### Band gaps of crystals of three elements

This table covers 8 crystals of three elements. Listed are band gaps, calculated at the HSE06@PBE level with GPAW. The calculations used structures previously relaxed with PBEsol. Mean atomic mass comes directly from the chemical formula, not from the calculations.

```
crystal           mean atomic mass (u)  band gap (eV)
Pb2SeS (P3m1)                   131.36            1.5
In3Br2Cl (P-6m2)                 89.95            1.4
Al3GaSb4 (P3m1)                  79.71            1.1
AgSbS2 (R-3)                     73.44            1.1
Al2In3N5 (Cm)                    46.85            1.7
K3BrCl2 (P-3m1)                  44.68            5.8
InHO2 (Pmn2_1)                   36.96            3.6
Al4AsP3 (Pm)                     34.47            2.1
```

Band gap and mean atomic mass tend to move in opposite directions: where band gap is larger, mean atomic mass is usually lower. Compare Pb2SeS and AgSbS2: Pb2SeS has the larger band gap (1.5 eV, 1.1 eV), yet its mean atomic mass of 131.36 u is higher than that of AgSbS2, 73.44 u.